## A comparison of mean nearest-neighbour distance, density of states near the Fermi level and band gap for films with (11-20) faces

The 8 films with (11-20) faces in the table below are compared by their mean nearest-neighbour distance, density of states near the Fermi level and band gap, which were computed with VASP 6.6.1 at the PBEsol level.

| crystal | crystal structure | film | mean nearest-neighbour distance (Å) | DOS within 0.2 eV of the Fermi level (states/eV per atom) | band gap (eV) |
|---|---|---|---|---|---|
| Ta3W2C5(11-20) | – | 8 Å, W at the surface | 2.11 | 0.6 | 0.00 |
| InNi3Bi(11-20) | P-6m2 | 6.4 Å | 2.52 | 0.8 | 0.00 |
| La2Ni2I(11-20) | P-6m2 | 8.1 Å | 2.70 | 1.1 | 0.00 |
| HfMoN2(11-20) | P-6m2 | 8.8 Å | 2.11 | 0.4 | 0.00 |
| PtIr(11-20) | R-3m | 6.9 Å | 2.62 | 1.7 | 0.00 |
| CoW(11-20) | WC type | 5.4 Å | 2.45 | 1.1 | 0.00 |
| RuRe(11-20) | R-3m | 5.4 Å | 2.56 | 0.9 | 0.00 |
| MoAs(11-20) | P6_3/mmc | 5.0 Å | 2.45 | 1.0 | 0.00 |

In most cases, the crystals with a larger mean nearest-neighbour distance are also the ones whose density of states near the Fermi level is higher, so the two properties tend to rise together. One exception can be seen when comparing RuRe(11-20) with CoW(11-20). Although RuRe(11-20) has the larger mean nearest-neighbour distance (2.56 Å against 2.45 Å), its density of states near the Fermi level of 0.9 states/eV per atom is lower than that of CoW(11-20), which is 1.1 states/eV per atom.